### Crystals of space group P4/mbm, computed maximum atomic spin moments

This table covers 7 crystals of space group P4/mbm. The columns give maximum atomic spin moments, calculated with r2SCAN in VASP. The crystal structures were relaxed beforehand with PBE+U, a different method. The mean atomic mass comes from the formula, not from the calculations.

```
crystal    max. spin moment of an atom (μB)  mean atomic mass (u)
K3VF7                                  0.96                  27.4
Rb3VF7                                 0.96                  40.0
CsRb2NiF5                              1.72                  50.8
Cs3CoF5                                2.70                  61.4
Rb3MnF7                                2.82                  40.4
Rb2NaFeF5                              3.70                  38.3
CsK2MnF5                               4.52                  40.1
```

The maximum atomic spin moment and the mean atomic mass show no clear relation in this table.